Distance to the site's neighbours and change in volume per atom in point defects in crystals that contain copper, computed values

Calculated values only: distance to the site's neighbours and change in volume per atom of 10 point defects in crystals that contain copper, obtained with UPET at the PET-OMAD-S level.

| crystal | crystal structure | defect | mean distance to neighbours (Å) | change in volume (%) |
|---|---|---|---|---|
| Ca3Cu2Cl2O4 | I4/mmm | 25% P | 2.2318 | 16.429 |
| Cu2S | I4_1/amd | P-doped, +0.75% biaxial strain in the (001) plane, cell of 24 atoms | 2.2386 | -0.504 |
| Cu5W | P6_322 | 25% Nb | 2.6115 | 0.760 |
| AlNiCu | P3m1 | 25% Cd | 2.6995 | 6.245 |
| CuSn | NiAs type | 12.5% In | 2.7046 | -0.101 |
| Al2Cu | P-3m1 | Ag-doped, +2% biaxial strain in the (0001) plane, cell of 27 atoms | 2.7741 | 1.083 |
| Li6AlCu | P-6m2 | 16.7% Ag | 2.7816 | -5.295 |
| Al8NiCuMo2 | P4/mmm | Cd-doped, cell of 24 atoms | 2.8611 | 1.508 |
| Cu2HgSnTe4 | I-42m | Tl-doped, cell of 40 atoms | 2.9248 | 0.848 |
| Y2Ga8Cu | P4/mmm | Al-doped, cell of 33 atoms | 2.9814 | 0.042 |

The distance to the site's neighbours and the change in volume per atom do not follow each other in any clear way here.